### Computed minimum direct gaps in crystals that contain aluminium

For this exercise I calculated the minimum direct gaps of 17 crystals that contain aluminium with B3LYP, running VASP 6.6.1, and collected the results in the table below. Before these calculations, I relaxed the crystal structures with a different method, PBE. The mean atomic mass in the table is not a result of the calculations. It follows from the formula alone. These results do not show that every crystal here can be made, and a few exist only on paper.

| crystal | mean atomic mass (u) | minimum direct gap (eV) |
|---|---|---|
| AlGaBN3 (P3m1) | 25 | 4.984 |
| AlN (wurtzite) | 20 | 6.011 |
| Y2Sc3AlN6 (P3m1) | 35 | 3.203 |
| ScAlN2O8 (C2) | 19 | 6.147 |
| ScAlO3 (Pnma) | 24 | 6.838 |
| AlSb (wurtzite) | 74 | 2.083 |
| ScAlCu2O4 (P-3m1) | 33 | 4.127 |
| AlInN2O8 (C2) | 25 | 5.489 |
| AlP (zinc blende) | 29 | 4.479 |
| Al3InAs4 (Pm) | 62 | 2.227 |
| Al3As2P (P3m1) | 44 | 3.301 |
| Al4B4Sb5As3 (P3m1) | 62 | 0.429 |
| Al2InN3 (Cmc2_1) | 35 | 3.845 |
| AlGaIn2P4 (P-42m) | 56 | 2.378 |
| Al3BAs4 (Pm) | 49 | 1.796 |
| Al4Ga4Sb5As3 (P3m1) | 76 | 0.516 |
| ScAl2N3 (Cmc2_1) | 23 | 4.677 |

No crystal in the table has a minimum direct gap above that of ScAlO3 (6.838 eV) or below that of Al4B4Sb5As3 (0.429 eV). Crystals with a larger minimum direct gap mostly have a lower mean atomic mass. Among the exceptions I count ScAlO3 and AlN. Here the crystal with the larger minimum direct gap, ScAlO3 (6.838 eV against 6.011 eV), has the higher mean atomic mass (24 u against 20 u). A mean minimum direct gap of 1.009 eV holds for the 3 crystals that contain antimony, and one of 4.250 eV for all others.